The table lists the elastic constant C44, elastic constant C12 and shear modulus of 11 crystals that contain tantalum, calculated with PET-OMAD-S in UPET.

| crystal | C44 (GPa) | C12 (GPa) | shear modulus (GPa) |
|---|---|---|---|
| TiTa4WC6 (P3m1) | 202.07 | 177.13 | 154.7 |
| HfTaVN3 (P3m1) | 186.50 | 187.19 | 115.5 |
| HfTiTaN3 (P-3m1) | 193.84 | 158.90 | 136.0 |
| Ta2NbN3 (P-6) | 194.26 | 209.77 | 167.6 |
| Ta8W (I4/mmm) | 32.86 | 166.83 | 30.2 |
| TaFeSb (half-Heusler) | 61.81 | 91.30 | 76.4 |
| Ta3Nb2VN6 (P321) | 187.92 | 211.47 | 164.3 |
| TaNb4CN4 (P3m1) | 164.47 | 167.90 | 178.5 |
| TaNb4P5 (P-6m2) | 173.69 | 108.10 | 102.5 |
| Ti3Ta2 (P3m1) | 24.49 | 152.45 | 23.9 |
| Ta3InC (Pm-3m) | 40.44 | 138.25 | 57.5 |

The highest elastic constant C44 in the table belongs to TiTa4WC6 (202.07 GPa), the lowest to Ti3Ta2 (24.49 GPa). Elastic constant C44 and shear modulus tend to rise together in this table.

HfTiTaN3 and TaNb4CN4 do not fit. The elastic constant C44 is higher for HfTiTaN3 (193.84 GPa against 164.47 GPa), while the shear modulus of HfTiTaN3 is lower (136.0 GPa against 178.5 GPa). The 5 crystals that contain nitrogen have a mean elastic constant C44 of 185.40 GPa, the others one of 89.23 GPa. Whether each of these crystals can be made is not shown by such calculations. Some of them exist only on paper.